### Calculated minimum optical phonon frequency and maximum zone-centre phonon frequency without LO shift for crystals that contain arsenic

This table covers minimum optical phonon frequency and maximum zone-centre phonon frequency without LO shift for 9 crystals that contain arsenic. The numbers come from calculations. They were run in GPAW 26.7.0 with PBEsol+D3(BJ). The mean atomic mass is not a calculated result. It follows from the formula.

| crystal | structure | min. optical phonon at Γ (cm⁻¹) | mean atomic mass (u) | max. phonon at Γ, no LO shift (cm⁻¹) |
|---|---|---|---|---|
| GaAs | wurtzite | 50.01 | 72.32 | 278 |
| In2AsP | P-4m2 | 52.45 | 83.88 | 311 |
| Ga2AsP | P-4m2 | 79.02 | 61.34 | 366 |
| Al2GaAs3 | I-4m2 | 74.62 | 58.08 | 394 |
| AlTlAsP | R3m | 45.86 | 84.31 | 425 |
| Al2AsP | P-4m2 | 107.86 | 39.96 | 428 |
| AlInAsP | R3m | 57.30 | 61.92 | 430 |
| Al2AsP | Pmn2_1 | 83.06 | 39.96 | 440 |
| Al3AsP2 | P3m1 | 72.12 | 36.30 | 447 |

Among these crystals, Al2AsP (P-4m2) has the highest minimum optical phonon frequency. AlTlAsP has the lowest one. There is an inverse trend here. Where the minimum optical phonon frequency is higher, the mean atomic mass is mostly lower.

Ga2AsP and Al3AsP2 break this trend. Ga2AsP has the higher minimum optical phonon frequency of the two, 79.02 cm⁻¹ against 72.12 cm⁻¹. Yet its mean atomic mass is higher: 61.34 u against 36.30 u. Here the minimum optical phonon frequency drops steadily: Al2AsP (P-4m2) 107.86 cm⁻¹, Ga2AsP 79.02 cm⁻¹, In2AsP 52.45 cm⁻¹. The only change is one element, going down its group.